Below are volume per atom and density of 12 crystals that contain sulfur. None of the values is measured. They were computed in UPET with PET-OMAD-S. The mean atomic mass column needs no calculation. The formula alone fixes it.

\begin{tabular}{lrrr}
\hline
crystal & mean atomic mass (u) & volume per atom (Å³) & density (g/cm³) \\
\hline
Ca2TeS (P4/mmm) & 60 & 26.97 & 3.691 \\
La4P3S (Pm-3m) & 85 & 26.39 & 5.354 \\
SrPbS2 (P4/mmm) & 90 & 26.20 & 5.688 \\
Mg2Cd2SeS3 (Cm) & 56 & 24.48 & 3.803 \\
Zn2Cd4Se3S3 (P3m1) & 76 & 24.48 & 5.164 \\
Al4Te2SeS (Cm) & 59 & 23.94 & 4.111 \\
CdPbS2 (R-3m) & 96 & 22.54 & 7.067 \\
Cd4TeSeS2 (Pmmm) & 90 & 22.33 & 6.697 \\
CaMgW2S8 (I-4) & 57 & 22.06 & 4.319 \\
MgSn2S3 (Immm) & 60 & 21.77 & 4.549 \\
Cd3PbS4 (Pm-3m) & 84 & 21.15 & 6.601 \\
Ag3PS4 (I-42m) & 60 & 20.83 & 4.812 \\
\hline
\end{tabular}

In this set, the volume per atom does not follow the density in any clear way. Density equals mean atomic mass over volume per atom. Mass in u over volume in Å³, times 1.6605, gives g/cm³. The largest volume per atom belongs to Ca2TeS, at 26.97 Å³. The smallest belongs to Ag3PS4, at 20.83 Å³.